### Log entry, crystals of space group R3m: minimum direct gap and effective hole mass

For this entry we calculated the minimum direct gap and effective hole mass of 14 crystals of space group R3m, using TPSS as implemented in VASP. We did not relax the structures again here. They come from an earlier relaxation with PBEsol. Unlike the other columns, the mean atomic mass is simply worked out from the formula.

```
crystal	minimum direct gap (eV)	hole mass (mₑ)	mean atomic mass (u)
Cd5Te4Se	0.64	0.188	115.1
MgZn2In2O6	1.04	1.268	43.7
Al7SbAs5P	0.98	0.298	51.2
Si6Ge	1.47	0.223	34.4
Al2SbAs	0.85	0.248	62.7
InBSbP	0.67	0.159	69.6
Cd4Te3Se	0.60	0.181	113.9
Mg3Hg2SeS4	0.40	0.254	68.1
Mg4Te3Se	2.24	0.494	69.9
Pb4Te3Se	1.02	0.458	161.3
Mg3Cd2Te2Se3	0.78	0.349	79.0
Si3Sn2C5	1.90	0.514	38.2
Al3In2P5	1.77	0.327	46.5
Zn4Te3Se	0.89	0.218	90.4
```

Where the minimum direct gap is larger, the effective hole mass is usually larger too. For Si6Ge and Mg3Cd2Te2Se3 the rule breaks down. The minimum direct gap is 1.47 eV for Si6Ge and 0.78 eV for Mg3Cd2Te2Se3, while the effective hole mass is 0.223 mₑ for Si6Ge and 0.349 mₑ for Mg3Cd2Te2Se3, so the effective hole mass of Si6Ge is smaller.

We see the same kind of break with InBSbP and Mg3Hg2SeS4 too. For minimum direct gap, InBSbP has 0.67 eV and Mg3Hg2SeS4 has 0.40 eV, so the minimum direct gap of InBSbP is larger. For effective hole mass, however, InBSbP has 0.159 mₑ and Mg3Hg2SeS4 has 0.254 mₑ, which means the effective hole mass of InBSbP is smaller. Although MgZn2In2O6 and Pb4Te3Se are close in minimum direct gap (1.04 eV and 1.02 eV), they are well apart in effective hole mass (1.268 mₑ and 0.458 mₑ). Averaged over the 4 crystals that contain magnesium, the effective hole mass is 0.591 mₑ, compared with 0.281 mₑ for the remaining ones. The effective hole mass ranges from 0.159 mₑ for InBSbP up to 1.268 mₑ for MgZn2In2O6.